For 17 crystals of four elements, we calculated the formation energy, minimum direct gap and mean nearest-neighbour distance with AM05 in SIESTA, and the results are collected in the table below.

```
crystal,formation energy (eV/atom),minimum direct gap (eV),mean nearest-neighbour distance (Å)
HfSnPb2O6 (I4mm),-1.99,2.6,2.156
Sr2NbBiO6 (Amm2),-2.43,3.3,2.039
Li2AlRhO4 (P-3m1),-1.74,1.2,1.838
TiCdCu2Te4 (I-42m),-0.15,0.5,2.625
CsPbICl2 (P4/mmm),-1.50,1.5,3.156
Li2MoSnO6 (R3),-1.86,2.1,1.956
LaLuNb2O8 (I-4),-3.25,3.8,1.964
LaNbSn2O6 (C2/m),-2.25,1.9,2.093
BaSr2Zr3O9 (P4/mmm),-3.46,3.4,2.239
NaLi2CuO2 (I4mm),-1.34,2.9,1.942
Sc2AlInN4 (Cm),-1.33,1.6,2.159
AlIn2Cu3O6 (C2/m),-1.33,1.2,1.903
Sr2GaAgO4 (P4/mmm),-2.04,1.8,2.129
KCaIBr2 (Pmma),-2.04,3.7,2.978
Rb2CdPbCl6 (P4/mmm),-1.51,2.5,2.869
SrTi2PbO6 (P4/mmm),-2.82,2.0,2.117
Al2CuAgTe4 (I-4),-0.23,1.2,2.634
```

There is a clear tendency for the minimum direct gap to be smaller in crystals whose formation energy is higher. One departure from this trend involves NaLi2CuO2 and Sr2GaAgO4: although the formation energy of NaLi2CuO2 is higher (−1.34 eV/atom versus −2.04 eV/atom), its minimum direct gap, 2.9 eV, is larger than that of Sr2GaAgO4, 1.8 eV. For the 4 entries that contain aluminium, the mean minimum direct gap is 1.3 eV, against 2.5 eV for the others. For NaLi2CuO2 and AlIn2Cu3O6, the formation energy is nearly identical (−1.34 eV/atom, −1.33 eV/atom), while the minimum direct gap differs clearly (2.9 eV, 1.2 eV).